Minimum optical phonon frequency, Young's modulus and elastic constant C33 for a set of crystals of space group P3m1

Calculations with UPET 0.3.1 at the PET-MAD-S 1.6 level have now been completed for 11 crystals of space group P3m1, and the table gives their minimum optical phonon frequency, Young's modulus and elastic constant C33. The mean atomic mass is not a calculated result but follows from the formula.

\begin{tabular}{lrrrr}
\hline
crystal & min. optical phonon at Γ (cm⁻¹) & Young's modulus (GPa) & C33 (GPa) & mean atomic mass (u) \\
\hline
Ta2VCN2 & 112 & 507 & 746.8 & 75.48 \\
HfNbW4C6 & 54 & 354 & 435.0 & 89.90 \\
HfSi2C3 & 34 & 198 & 396.0 & 45.12 \\
InBAsP & 79 & 121 & 231.0 & 57.88 \\
GeSn3C2 & 55 & 117 & 195.0 & 75.46 \\
Si3Ge2PbC2 & 50 & 117 & 180.5 & 57.59 \\
Al5In3P8 & 34 & 101 & 160.2 & 45.45 \\
CaZn2SbP & 71 & 79 & 100.6 & 64.71 \\
Al3Sb2As & 49 & 78 & 113.8 & 66.56 \\
AlInBiAs & 39 & 61 & 104.7 & 106.43 \\
InCuAuSn & 77 & 51 & 142.5 & 123.51 \\
\hline
\end{tabular}

Looking across the table, Young's modulus and elastic constant C33 tend to rise together, although the trend is not strict. The trend does not hold for CaZn2SbP and InCuAuSn. Although CaZn2SbP has the higher Young's modulus (79 GPa against 51 GPa), its elastic constant C33 is lower: 100.6 GPa against 142.5 GPa. The 5 crystals that contain carbon have a mean Young's modulus of 259 GPa, and the others one of 82 GPa.